### Maximum shift of a host atom and defect formation energy in point defects in crystals that contain germanium, computed values

Calculated values only: maximum shift of a host atom and defect formation energy of 11 point defects in crystals that contain germanium, obtained with the unnamed code at the PBEsol level.

| crystal | crystal structure | defect | max. shift of a host atom (Å) | defect formation energy (eV) |
|---|---|---|---|---|
| SiGe3O8 | C2/m | Ge vacancy (site 1 of 2), cell of 47 atoms | 0.19 | 11.5 |
| Si2Ge3SnN8 | Pm | N vacancy (site 3 of 8), cell of 41 atoms | 0.31 | 4.3 |
| HfGeO4 | P6_3mc | O vacancy (site 2 of 2), cell of 35 atoms | 0.44 | 4.2 |
| CuIrGeS4 | Imma | S-on-Ir antisite, cell of 28 atoms | 0.15 | 3.4 |
| Zr5TaGe4 | P4/m | Zr vacancy (4-fold site), cell of 29 atoms | 0.14 | 3.1 |
| CoNi3Si3Ge | Pm | Ge vacancy, cell of 31 atoms | 0.13 | 2.4 |
| Sc2Au2GeSn | P-4m2 | Sn interstitial, cell of 25 atoms | 2.66 | 1.9 |
| Ti3Co3SiGe2 | P-6 | Co vacancy, cell of 26 atoms | 0.21 | 1.9 |
| SiGe3 | P-4m2 | Cu interstitial, cell of 33 atoms | 0.06 | 1.7 |
| Si4GeSn | P-1 | Si-on-Ge antisite, cell of 36 atoms | 0.04 | 0.0 |
| Ge11Pb | P3m1 | Ge vacancy (site 3 of 11), cell of 47 atoms | 2.33 | -0.1 |

Within this set, the maximum shift of a host atom cannot be read off from the defect formation energy. Of all entries, the Sn interstitial in Sc2Au2GeSn has the largest maximum shift of a host atom (2.66 Å) and the Si-on-Ge antisite in Si4GeSn the smallest (0.04 Å). For these neutral defects, energies are taken with atoms exchanged with the pure elements.